Here we have calculated the density, formation energy and mean nearest-neighbour distance for 13 crystals that contain tantalum, using PBE as the method and CP2K as the program, and collected the results in a table. We should keep in mind that the mean atomic mass is fixed by the formula and is therefore not a calculated result.

```
crystal,density (g/cm³),mean atomic mass (u),formation energy (eV/atom),mean nearest-neighbour distance (Å)
Zr2HfTaSi4 (Pmmm),7.79,82,-0.45,2.681
TaSi2Ge2C (Cm),6.22,66,0.33,2.105
KTaO3 (Amm2),6.91,54,-2.74,2.120
Ba2ScTaO6 (P4/mmm),6.90,60,-3.19,2.184
LiTa2AuO6 (R3),9.32,66,-2.25,1.998
TaWMo2 (Heusler),14.19,139,-0.14,2.766
Ba2TaBiO6 (R-3),7.82,76,-2.57,2.186
Ta2AsP (Imm2),11.62,117,-0.75,2.558
SrCaTa2O6 (Amm2),7.78,59,-2.82,2.135
HfTaZnRe (F-43m),14.86,153,-0.18,2.809
TaV2C3 (P-6m2),7.63,53,-0.43,2.037
BaSrTa2O6 (Fm-3m),8.34,68,-2.93,2.210
Ta2Ni (antifluorite),13.29,140,0.32,2.575
```

If we sort the table by density, HfTaZnRe comes out on top with 14.86 g/cm³, and TaSi2Ge2C sits at the bottom with 6.22 g/cm³. The density and the mean atomic mass generally go up together here: where the density is higher, the mean atomic mass is usually higher too. An exception can be found in LiTa2AuO6 and Zr2HfTaSi4. With 9.32 g/cm³, LiTa2AuO6 has a higher density than Zr2HfTaSi4 with 7.79 g/cm³, yet its mean atomic mass (66 u) is lower than the mean atomic mass of Zr2HfTaSi4 (82 u). The atoms of Zr2HfTaSi4 weigh more than those of LiTa2AuO6, yet Zr2HfTaSi4 is less dense. The explanation lies in the space they occupy: each atom of Zr2HfTaSi4 has 17.443 Å³, while in LiTa2AuO6 it has 11.791 Å³. Since density is mean atomic mass over volume per atom, the extra room outweighs the extra mass. Among the crystals listed, 6 contain oxygen. Their density averages 7.85 g/cm³, compared with 10.80 g/cm³ for the others. It is common for PBE to give slightly larger volumes than measured, which in turn makes the densities slightly too low.